## Calculated phonon-limited resistivity at 300 K, shear modulus and transverse speed of sound of crystals that contain germanium

Using the unnamed code with PBEsol, we calculated the phonon-limited resistivity at 300 K, shear modulus and transverse speed of sound of 9 crystals that contain germanium. The results are tabulated here.

| crystal | structure | resistivity from phonons at 300 K (μΩ cm) | shear modulus (GPa) | transverse speed of sound (km/s) |
|---|---|---|---|---|
| W2Si3Ge | Amm2 | 15 | 187.8 | 4.22 |
| Mo2Si3Ge | P4mm | 16 | 177.1 | 5.01 |
| Ti2NbSi4Ge2 | C222 | 15 | 129.5 | 4.78 |
| WMoSiGe | P3m1 | 17 | 110.9 | 3.25 |
| TiWGe2 | P4mm | 18 | 93.9 | 3.02 |
| NbRuGe | P-6m2 | 25 | 93.4 | 3.09 |
| AlCo2Ge2 | P-3m1 | 12 | 73.3 | 3.17 |
| TaRuGe | P4/nmm | 35 | 70.7 | 2.37 |
| SrCuPdGe2 | I-4m2 | 24 | 35.8 | 2.24 |

Where the shear modulus is higher, the transverse speed of sound is usually higher too. An exception is TiWGe2, whose shear modulus of 93.9 GPa exceeds that of AlCo2Ge2 (73.3 GPa), yet whose transverse speed of sound (3.02 km/s) is lower than that of AlCo2Ge2 (3.17 km/s).